Table of maximum atomic spin moment, degree of spin polarisation near the Fermi level and density of states near the Fermi level for crystals that contain iron

PBEsol calculations in FLEUR MaX-R8.1 gave the maximum atomic spin moment, degree of spin polarisation near the Fermi level and density of states near the Fermi level listed here for 11 crystals that contain iron. Mean atomic masses come from the formulas, not from the calculations.

| crystal | structure | max. spin moment of an atom (μB) | degree of spin polarisation (%) | mean atomic mass (u) | DOS within 0.2 eV of the Fermi level (states/eV per atom) |
|---|---|---|---|---|---|
| SrFeNO2 | P4/mmm | 1.882 | 11.9 | 37.9 | 0.4 |
| ZrFe2 | cubic Laves | 1.735 | 16.6 | 67.6 | 0.9 |
| CrFeRh4Ge2 | R-3m | 3.032 | 22.0 | 83.1 | 1.0 |
| MnFe2Ni3 | Pmmm | 2.438 | 30.1 | 57.1 | 1.1 |
| Ti3Fe5 | Im-3m | 2.436 | 39.7 | 52.9 | 0.7 |
| Fe3CoNiPt3 | P2/m | 2.839 | 43.1 | 108.8 | 0.7 |
| FeBiBr | Pmn2_1 | 2.238 | 48.2 | 114.9 | 0.7 |
| BiFeO3 | R3c | 2.767 | 63.0 | 62.6 | 0.6 |
| FeCoNi2 | F-43m | 2.667 | 66.0 | 58.0 | 1.1 |
| FeRh | CsCl type | 3.174 | 77.7 | 79.4 | 1.1 |
| La2TiFeO6 | R-3 | 3.524 | 100.0 | 47.8 | 0.3 |

Where the maximum atomic spin moment is larger, the degree of spin polarisation near the Fermi level is usually higher too. One exception is CrFeRh4Ge2 compared with FeBiBr: a larger maximum atomic spin moment (3.032 μB against 2.238 μB), but a lower degree of spin polarisation near the Fermi level (22.0 % against 48.2 %). Likewise, Fe3CoNiPt3 has a larger maximum atomic spin moment than FeCoNi2 (2.839 μB against 2.667 μB), yet its degree of spin polarisation near the Fermi level is lower, at 43.1 % against 66.0 %.